### Volume per atom, density and minimum optical phonon frequency for a set of crystals that contain tellurium

Calculations with r2SCAN+rVV10 in VASP 6.6.1 were carried out for 14 crystals that contain tellurium, and the resulting volume per atom, density and minimum optical phonon frequency are collected in the table.

| crystal | structure | volume per atom (Å³) | density (g/cm³) | min. optical phonon at Γ (cm⁻¹) |
|---|---|---|---|---|
| W3Te5S | Cm | 24.9 | 9.03 | 34 |
| WMoTe4 | P-6m2 | 25.8 | 8.49 | 22 |
| Hf2TeSe2S | P3m1 | 25.8 | 7.24 | 21 |
| BiSbTe2S | R3m | 30.9 | 6.64 | 39 |
| MoTeS | R3m | 21.3 | 6.63 | 163 |
| BiSb3Te2Se4 | Cm | 29.5 | 6.44 | 40 |
| In2Ge2Te5 | P-3m1 | 29.4 | 6.37 | 27 |
| Sb2TeSe2 | R-3m | 28.9 | 6.07 | 52 |
| Sn3TeSe5 | R3 | 27.5 | 5.89 | 58 |
| ScSbTeSe2 | R3m | 27.4 | 5.49 | 48 |
| Ga4TeSe3 | P3m1 | 26.0 | 5.13 | 15 |
| Sc2Te2Se | R-3m | 27.6 | 5.10 | 54 |
| Y2Te2S | R-3m | 30.5 | 5.06 | 50 |
| Ga2TeS | P-6m2 | 25.9 | 4.80 | 14 |

Within this table, volume per atom cannot be predicted from minimum optical phonon frequency in any evident way. The lowest minimum optical phonon frequency is obtained for Ga2TeS (14 cm⁻¹) and the highest minimum optical phonon frequency for MoTeS (163 cm⁻¹). Not all of these crystals are necessarily accessible in practice. Such calculations cannot show this, and some of the structures are hypothetical.